For 12 crystals of space group I-42d, the table gives the lattice parameter c and volume per atom as calculated with PBEsol+D3(BJ) in SIESTA.

| crystal | c (Å) | volume per atom (Å³) |
|---|---|---|
| SiS2 | 8.92 | 20.117 |
| MgSiP2 | 9.91 | 20.442 |
| GaCuS2 | 10.45 | 18.012 |
| SnS2 | 10.55 | 24.712 |
| ZnGeP2 | 10.70 | 19.614 |
| MgGeAs2 | 11.00 | 24.328 |
| GaCuSe2 | 11.09 | 21.490 |
| ZnGeAs2 | 11.17 | 22.139 |
| MgHgS2 | 11.68 | 23.498 |
| MgPbP2 | 11.84 | 25.872 |
| GaCuTe2 | 11.89 | 26.306 |
| MgHgTe2 | 13.00 | 33.149 |

MgHgTe2 has the largest volume per atom in the table, 33.149 Å³, and GaCuS2 has the smallest volume per atom, 18.012 Å³. Where the lattice parameter c is larger, the volume per atom tends to be larger too. GaCuSe2 and SnS2 break the tendency. The lattice parameter c is larger for GaCuSe2 (11.09 Å, against 10.55 Å), while the volume per atom is smaller for GaCuSe2 (21.490 Å³, against 24.712 Å³). If we take the 5 crystals that contain magnesium, their volume per atom averages 25.458 Å³. The rest average 21.770 Å³.